The table lists the outward shift of the neighbours and maximum gap near the Fermi level of 16 point defects in crystals that contain tantalum. All values were calculated with PBEsol in VASP.

| crystal | crystal structure | defect | mean outward shift of neighbours (Å) | max. gap near the Fermi level (eV) |
|---|---|---|---|---|
| LuTaO4 | P2/c | Ta vacancy, cell of 23 atoms | 0.191 | 3.0 |
| LiTaGeO5 | C2/c | Ta vacancy, cell of 31 atoms | 0.116 | 2.7 |
| TaNbO5 | P2/m | O vacancy (site 1 of 6), cell of 27 atoms | 0.074 | 2.4 |
| K3TaO8 | I-42m | K vacancy (4-fold site), cell of 23 atoms | 0.027 | 3.3 |
| TaFeSb | I-4m2 | Ta vacancy, −0.5% biaxial strain in the (001) plane, cell of 23 atoms | 0.025 | 0.4 |
| Ba2LaTaO6 | C2/m | O vacancy (4-fold site), cell of 29 atoms | 0.024 | 3.0 |
| LiTaO3 | R3c | Ta-on-Li antisite, cell of 40 atoms | 0.006 | 2.7 |
| K2TaNbO6 | P4/mmm | Nb-on-Ta antisite, cell of 40 atoms | -0.002 | 1.6 |
| TaNbAg2O6 | R-3 | Nb-on-Ta antisite, cell of 40 atoms | -0.002 | 1.3 |
| Ta3SbO10 | Pm | O vacancy (site 8 of 10), cell of 27 atoms | -0.026 | 2.3 |
| MgTa2O6 | P4_2/mnm | O vacancy (site 1 of 2), cell of 35 atoms | -0.040 | 2.0 |
| TaNbCu6Te8 | P-42m | Cu vacancy (site 1 of 3), cell of 31 atoms | -0.057 | 0.8 |
| Y2TaNbO8 | C2 | Nb-on-Y antisite (site 1 of 2), cell of 24 atoms | -0.099 | 2.9 |
| TaInO4 | P2/c | Ta-on-In antisite, cell of 24 atoms | -0.128 | 3.3 |
| LaTaSi2O8 | I-4m2 | Si vacancy (site 1 of 2), cell of 35 atoms | -0.223 | 1.9 |
| Sr2TaGaO6 | I4/m | O vacancy (6-fold site), cell of 29 atoms | -0.230 | 2.2 |

Knowing the maximum gap near the Fermi level of a crystal here says little about its outward shift of the neighbours.